# Ionisation energy and electron affinity for films that contain oxygen

For 12 films that contain oxygen, the table lists ionisation energy and electron affinity as calculated at the PBEsol level in Quantum ESPRESSO.

| crystal | crystal structure | film | ionisation energy (eV) | electron affinity (eV) |
|---|---|---|---|---|
| CaLaAlO4(100) | I4mm | 3.7 Å | 4.7 | 1.50 |
| RbAuO(110) | I4/mmm | 14.0 Å | 3.3 | 1.83 |
| SrSO3(010) | P2_1/m | 10.5 Å | 5.9 | 2.00 |
| Mg2Ge3O8(100) | C2/m | 14.6 Å | 5.5 | 2.28 |
| Sr2HfTiO6(100) | I4/m | 8.4 Å | 6.2 | 3.13 |
| MgTi2O5(001) | Cmcm | 5.0 Å | 6.0 | 3.23 |
| Al2O3(11-20) | R3m | 7.6 Å | 6.7 | 3.52 |
| SrCaTi2O6(100) | I-42m | 10.8 Å | 6.3 | 3.69 |
| Mg2As2O7(110) | C2/m | 5.1 Å | 7.7 | 4.34 |
| YVO4(001) | I4_1/a | 8.3 Å | 7.3 | 4.50 |
| Al2SiGeO7(010) | Cm | 7.9 Å | 7.4 | 4.53 |
| GaPO4(100) | I-4 | 4.9 Å | 8.2 | 5.16 |

Crystals with a higher ionisation energy mostly have a larger electron affinity as well. CaLaAlO4(100) goes against this. Its ionisation energy is higher than that of RbAuO(110) (4.7 eV against 3.3 eV), yet its electron affinity is smaller (1.50 eV against 1.83 eV). At the top end of ionisation energy is GaPO4(100) with 8.2 eV. At the bottom end is RbAuO(110) with 3.3 eV.